What follows is a table of effective hole mass and band gap for 13 crystals with the zinc-blende structure, computed with TASK in GPAW. The crystal structures had been relaxed with PBEsol before these calculations. The column for mean atomic mass doesn't depend on the calculations at all, only on the formula.

```
crystal,hole mass (mₑ),band gap (eV),mean atomic mass (u)
BeTe,0.283,3.03,68.31
GaN,0.403,2.92,41.87
BP,0.230,1.47,20.89
BAs,0.192,1.59,42.87
GaAs,0.154,1.63,72.32
GaP,0.244,2.38,50.35
AlAs,0.300,2.45,50.95
InAs,0.098,0.68,94.87
AlP,0.383,2.48,28.98
InP,0.217,1.85,72.90
BeSe,0.380,3.91,43.99
GaSb,0.091,0.89,95.74
ZnS,0.443,3.89,48.72
```

ZnS has the largest effective hole mass here (0.443 mₑ), and GaSb the smallest (0.091 mₑ). Crystals with a larger effective hole mass mostly have a larger band gap as well, though not in every case. An exception shows up with GaN, whose effective hole mass of 0.403 mₑ is larger than that of BeSe (0.380 mₑ). Its band gap, 2.92 eV, is nonetheless smaller than the 3.91 eV of BeSe. With effective hole mass values of 0.383 mₑ and 0.380 mₑ, AlP and BeSe are nearly matched, whereas their band gap comes out at 2.48 eV and 3.91 eV.